## Table of band gap and lattice parameter c for crystals of space group Pmm2 that contain arsenic

The data set covers 6 crystals of space group Pmm2 that contain arsenic. For each crystal it gives band gap and lattice parameter c, calculated with PBE+D3(BJ) using SIESTA 5.4.2.

| crystal | band gap (eV) | c (Å) |
|---|---|---|
| Al3GaSb2As2 | 0.650 | 5.933 |
| CaMgAsI | 1.169 | 6.776 |
| GaIn3Sb2As2 | 0.000 | 6.257 |
| AlGaIn2Sb2As2 | 0.000 | 6.164 |
| GaInAsP | 0.339 | 5.842 |
| Al2GaInSb2As2 | 0.299 | 6.027 |

The lattice parameter c ranges from 5.842 Å for GaInAsP to 6.776 Å for CaMgAsI. In this table, lattice parameter c and band gap show no clear relation.